### Computed defect formation energy, maximum shift of a host atom and outward shift of the neighbours for potassium vacancies in crystals that contain oxygen

Calculations with PBEsol in the unnamed code were carried out for 11 potassium vacancies in crystals that contain oxygen. The resulting defect formation energy, maximum shift of a host atom and outward shift of the neighbours are summarized in the table.

```
crystal	crystal structure	defect	defect formation energy (eV)	max. shift of a host atom (Å)	mean outward shift of neighbours (Å)
KNbO3	P4mm	K vacancy, cell of 29 atoms	4.6	0.04	0.0
KTaO3	cubic perovskite	K vacancy, cell of 39 atoms	4.4	0.03	0.0
K3TaO8	I-42m	K vacancy (4-fold site), cell of 23 atoms	4.0	0.13	0.0
K2NbSbO6	Pmm2	K vacancy, cell of 39 atoms	4.5	0.07	0.0
K3NbO8	I-42m	K vacancy (12-fold site), cell of 23 atoms	3.9	0.12	0.1
K2WO4	C2/m	K vacancy (site 2 of 2), cell of 27 atoms	5.2	0.31	0.1
KClO3	P2_1/m	K vacancy, cell of 39 atoms	5.4	0.31	0.1
K6Si2O7	P2_1/c	K vacancy (site 1 of 3), cell of 29 atoms	3.6	0.54	0.2
K2O	antifluorite	K vacancy, cell of 47 atoms	1.7	0.27	0.2
CsKTl2O2	P-1	K vacancy, cell of 35 atoms	2.3	0.27	0.2
K2BrClO6	R3m	K vacancy (site 1 of 2), cell of 69 atoms	5.2	0.47	0.3
```

Values of the maximum shift of a host atom range from 0.03 Å for the K vacancy in KTaO3 to 0.54 Å for the K vacancy in K6Si2O7. Crystals with a larger maximum shift of a host atom tend to have a larger outward shift of the neighbours as well. Counter to the trend, the K vacancy in K2WO4 shows an outward shift of the neighbours of 0.1 Å, which is smaller than the 0.2 Å found for the K vacancy in K2O, even though the K vacancy in K2WO4 has the larger maximum shift of a host atom (0.31 Å against 0.27 Å). A mean maximum shift of a host atom of 0.08 Å is obtained for the 3 crystals that contain niobium, and one of 0.29 Å for the rest.

The defects are treated as neutral, and their energies refer to atoms exchanged with the pure elements.